Maximum atomic spin moment and degree of spin polarisation near the Fermi level of crystals that contain cobalt

The table below lists the maximum atomic spin moment and degree of spin polarisation near the Fermi level of 15 crystals that contain cobalt, all calculated with PBEsol in GPAW.

| crystal | structure | max. spin moment of an atom (μB) | degree of spin polarisation (%) |
|---|---|---|---|
| CdCoO2 | P3m1 | 2.5 | 86.9 |
| CoNi2Pd | Pmm2 | 1.8 | 78.0 |
| CoNi3 | C2/m | 1.7 | 73.3 |
| Co7Cu | C2/m | 1.7 | 71.8 |
| Co3Ag | Pmmm | 1.7 | 71.4 |
| Co2CuAg | P2/m | 1.7 | 68.8 |
| Co3Pd | Imm2 | 1.8 | 68.0 |
| Co3NiCu4 | C2 | 1.6 | 67.6 |
| FeCo3Ni | Cm | 2.5 | 64.4 |
| CoAg3 | Cmmm | 1.8 | 61.9 |
| MnCo2Pd5 | Cmmm | 3.5 | 55.9 |
| Co2NiPt3 | Cmmm | 1.9 | 55.6 |
| Fe4Co3Pt | P4/mmm | 2.8 | 54.1 |
| Co2PtIr | C2/m | 1.8 | 25.7 |
| Co2CuRu | C2/m | 1.2 | 10.9 |

If you compare the maximum atomic spin moment with the degree of spin polarisation near the Fermi level, you will not find a consistent pattern in this table. For the 3 crystals in the table that contain platinum, the degree of spin polarisation near the Fermi level averages 45.1 %. The other crystals have a mean degree of spin polarisation near the Fermi level of 64.9 %.